# Calculated surface energy and mean nearest-neighbour distance of films that contain carbon

For 9 films that contain carbon, the surface energy and mean nearest-neighbour distance were calculated with SevenNet-0. The calculations were performed with SevenNet, and the results are collected in the table.

```
crystal           crystal structure    film  surface energy (J/m²)  mean nearest-neighbour distance (Å)
Hf3C2N(001)                    Immm   9.7 Å                   3.21                               2.2317
Ti6CN5(100)                    C2/m   9.0 Å                   2.66                               2.0408
Zr2CN(10-10)                   R-3m   4.7 Å                   2.60                               2.1248
TiTaCN(11-20)                   R3m   9.2 Å                   2.42                               2.0754
TaNbC2(10-10)                 P-3m1  16.2 Å                   2.08                               2.2362
ZrSiC2(11-20)                   R3m   9.9 Å                   1.53                               1.9326
VC(001)                   rock salt  16.5 Å                   1.46                               2.0274
Si3GeSnC3(11-20)                R3m   6.7 Å                   0.81                               1.9561
Hf2CN4(10-11)                 P-3m1   5.7 Å                   0.78                               1.7133
```

The mean nearest-neighbour distance ranges from 1.7133 Å for Hf2CN4(10-11) to 2.2362 Å for TaNbC2(10-10). Where the surface energy is higher, the mean nearest-neighbour distance is mostly larger too. Counter to this tendency, the mean nearest-neighbour distance of Ti6CN5(100) (2.0408 Å) is smaller than that of TaNbC2(10-10) (2.2362 Å), even though the surface energy of Ti6CN5(100) is higher (2.66 J/m² vs 2.08 J/m²).